## Band gap and net spin moment per atom across a set of crystals of space group R-3

For 10 crystals of space group R-3, we calculated the band gap and net spin moment per atom with PBE in Quantum ESPRESSO 7.5, and the results are listed in the table. The crystal structures were relaxed beforehand with a different method, PBEsol. The mean atomic mass in the table is not a calculated result. It follows directly from the chemical formula.

| crystal | mean atomic mass (u) | band gap (eV) | net moment per atom (μB) |
|---|---|---|---|
| FeCo3S8 | 40.8 | 0.000 | 0.206 |
| CaMnO3 | 28.6 | 1.722 | 0.000 |
| BaNi2Bi2O8 | 61.6 | 0.000 | 0.127 |
| MgMnO3 | 25.4 | 1.946 | 0.000 |
| CrMo2N3 | 47.7 | 0.000 | 0.152 |
| La2TiFeO6 | 47.8 | 0.000 | 0.400 |
| ZrMnO3 | 38.8 | 1.976 | 0.000 |
| MgMn4S6 | 39.7 | 0.000 | 0.035 |
| La2AlFeO6 | 45.7 | 0.280 | 0.500 |
| TiMnO3 | 30.2 | 1.174 | 0.000 |

It helps to group the crystals. Those that contain iron, 3 in all, have a mean net spin moment per atom of 0.369 μB, while the others come to 0.045 μB. On the whole, net spin moment per atom and mean atomic mass move in the same direction here. Crystals with a larger net spin moment per atom mostly show a higher mean atomic mass. La2AlFeO6 and BaNi2Bi2O8 run against this: La2AlFeO6 has the larger net spin moment per atom (0.500 μB against 0.127 μB), yet its mean atomic mass is lower (45.7 u against 61.6 u).